**Calculated density of states near the Fermi level and outward shift of the neighbours for point defects in crystals that contain niobium**

The density of states near the Fermi level and outward shift of the neighbours of 8 point defects in crystals that contain niobium were calculated with PBE in Quantum ESPRESSO and are gathered in the table that follows.

```
crystal     crystal structure                                              defect  DOS within 0.4 eV of the Fermi level (states/eV per atom)  mean outward shift of neighbours (Å)
Nb3Si                   Pm-3n                        Si vacancy, cell of 31 atoms                                                        1.1                                 0.041
Ti3NbSi4                 Pmmm          Ti vacancy (site 3 of 3), cell of 31 atoms                                                        0.6                                -0.090
NbPd2MoSi2             Pmn2_1                 Si-on-Nb antisite, cell of 24 atoms                                                        0.6                                -0.012
HfTi2NbN4                P3m1   Hf-on-Ti antisite (site 2 of 2), cell of 32 atoms                                                        0.4                                 0.038
Nb4CN3                     Cm  Nb vacancy (next to 1 C and 5 N), cell of 23 atoms                                                        0.4                                 0.150
HfNbN2                  P-6m2                        Hf vacancy, cell of 35 atoms                                                        0.3                                 0.074
TaNb4CN4                 P3m1           N vacancy (site 4 of 4), cell of 39 atoms                                                        0.3                                 0.024
TaNbN2                  P-6m2                 Ta-on-Nb antisite, cell of 36 atoms                                                        0.1                                -0.011
```

Across these crystals, knowing the outward shift of the neighbours says little about the density of states near the Fermi level. Averaged over the 3 crystals that contain silicon, the density of states near the Fermi level is 0.8 states/eV per atom, against 0.3 states/eV per atom for the rest.